Calculated mean nearest-neighbour distance and effective hole mass of crystals of space group Cm

For 9 crystals of space group Cm, the table gives the mean nearest-neighbour distance and effective hole mass. The calculations used rev-vdW-DF2 as implemented in VASP 6.6.1. The mean atomic mass is not a calculated result. It follows from the formula.

```json
[
  {"crystal": "MgSn3O4", "mean atomic mass (u)": 55.6, "mean nearest-neighbour distance (Å)": 2.10, "hole mass (mₑ)": 2.2},
  {"crystal": "GeSn3S4", "mean atomic mass (u)": 69.6, "mean nearest-neighbour distance (Å)": 2.61, "hole mass (mₑ)": 0.3},
  {"crystal": "W3TeS5", "mean atomic mass (u)": 93.3, "mean nearest-neighbour distance (Å)": 2.45, "hole mass (mₑ)": 0.8},
  {"crystal": "AlB2N3", "mean atomic mass (u)": 15.1, "mean nearest-neighbour distance (Å)": 1.54, "hole mass (mₑ)": 1.1},
  {"crystal": "BiSbSe2S", "mean atomic mass (u)": 104.1, "mean nearest-neighbour distance (Å)": 2.79, "hole mass (mₑ)": 0.5},
  {"crystal": "CaSn3O4", "mean atomic mass (u)": 57.5, "mean nearest-neighbour distance (Å)": 2.17, "hole mass (mₑ)": 1.2},
  {"crystal": "SrSn3O4", "mean atomic mass (u)": 63.5, "mean nearest-neighbour distance (Å)": 2.18, "hole mass (mₑ)": 1.2},
  {"crystal": "Sb4Te3S3", "mean atomic mass (u)": 96.6, "mean nearest-neighbour distance (Å)": 2.82, "hole mass (mₑ)": 0.2},
  {"crystal": "Al4Se3S", "mean atomic mass (u)": 47.1, "mean nearest-neighbour distance (Å)": 2.41, "hole mass (mₑ)": 0.5}
]
```

There is a tendency for the effective hole mass to decrease as the mean nearest-neighbour distance increases. Compare CaSn3O4 and AlB2N3. The mean nearest-neighbour distance is 2.17 Å for CaSn3O4 and 1.54 Å for AlB2N3. The effective hole mass of CaSn3O4, 1.2 mₑ, is nevertheless larger than that of AlB2N3, 1.1 mₑ. The mean effective hole mass is 1.5 mₑ over the 3 crystals that contain oxygen and 0.6 mₑ over the remaining ones.